Calculated values of Young's modulus, band gap, linear thermal expansion coefficient at 300 K and electronic permittivity for crystals with the rock-salt structure

Calculations with PBE in VASP 6.6.1 gave the Young's modulus, band gap, linear thermal expansion coefficient at 300 K and electronic permittivity of 12 crystals with the rock-salt structure, which are listed in the table.

| crystal | Young's modulus (GPa) | band gap (eV) | linear thermal expansion at 300 K (×10⁻⁶/K) | electronic relative permittivity |
|---|---|---|---|---|
| CaTe | 58.99 | 1.6 | 16.56 | 6.588 |
| SrTe | 50.21 | 1.8 | 16.56 | 5.939 |
| SrSe | 66.93 | 2.2 | 15.58 | 5.185 |
| CaS | 96.99 | 2.4 | 14.29 | 4.991 |
| SrS | 79.48 | 2.5 | 14.51 | 4.651 |
| SrO | 137.31 | 3.3 | 14.34 | 3.804 |
| CaO | 180.30 | 3.6 | 12.80 | 3.782 |
| NaI | 21.76 | 3.6 | 47.30 | 3.324 |
| MgO | 285.08 | 4.5 | 11.44 | 3.164 |
| LiCl | 50.89 | 6.3 | 50.29 | 2.958 |
| LiF | 117.47 | 8.9 | 34.49 | 2.050 |
| NaF | 74.12 | 6.1 | 33.40 | 1.852 |

In general, the Young's modulus was lower where the linear thermal expansion coefficient at 300 K was larger. Against this, LiF had a larger linear thermal expansion coefficient at 300 K than SrSe (34.49 ×10⁻⁶/K and 15.58 ×10⁻⁶/K), while its Young's modulus was higher (117.47 GPa and 66.93 GPa).

LiCl had the largest linear thermal expansion coefficient at 300 K, at 50.29 ×10⁻⁶/K, and MgO the smallest, at 11.44 ×10⁻⁶/K. The series MgO 11.44 ×10⁻⁶/K, CaO 12.80 ×10⁻⁶/K, SrO 14.34 ×10⁻⁶/K differed in one element only, taken down a group, and the linear thermal expansion coefficient at 300 K grew at each step. The 3 crystals that contain oxygen had a mean linear thermal expansion coefficient at 300 K of 12.86 ×10⁻⁶/K. The others had a mean of 27.00 ×10⁻⁶/K.

The band gaps here came from PBE, which usually gives values smaller than those measured.